For this exercise, 10 films with (101) faces that contain oxygen were calculated with r2SCAN in VASP 6.6.1, and the table gives their ionisation energy, band gap, surface energy and electron affinity.

```
crystal       crystal structure    film  ionisation energy (eV)  band gap (eV)  surface energy (J/m²)  electron affinity (eV)
SiO2(101)              P4_12_12   8.2 Å                   8.999          6.174                   1.21                   2.825
CaWO4(101)               I4_1/a   4.7 Å                   7.574          5.443                   0.59                   2.131
LaClO(101)               P4/nmm  14.2 Å                   6.400          4.503                   0.98                   1.897
ZrO2(101)              P4_2/nmc   8.8 Å                   7.063          4.181                   1.24                   2.881
TeO2(101)              P4_12_12  12.2 Å                   6.338          3.046                   0.37                   3.292
Hf2N2O(101)              I4/mmm  11.2 Å                   5.186          2.762                   1.19                   2.425
BiVO4(101)               I4_1/a  14.0 Å                   6.300          2.694                   0.46                   3.605
GeO2(101)                rutile  12.1 Å                   7.663          2.448                   1.85                   5.215
Bi2SeO2(101)             I4/mmm  11.1 Å                   4.780          1.783                   0.45                   2.997
Bi2TeO2(101)             I4/mmm  11.4 Å                   4.134          0.856                   0.44                   3.278
```

As a rule, the band gap and the ionisation energy rise together here, although the rule need not hold for every pair. Check LaClO(101) and GeO2(101) for yourself. LaClO(101) has the larger band gap (4.503 eV, against 2.448 eV for GeO2(101)), yet its ionisation energy (6.400 eV) is lower than that of GeO2(101) (7.663 eV). In this set, no crystal has a band gap above that of SiO2(101) (6.174 eV), and none has one below that of Bi2TeO2(101) (0.856 eV).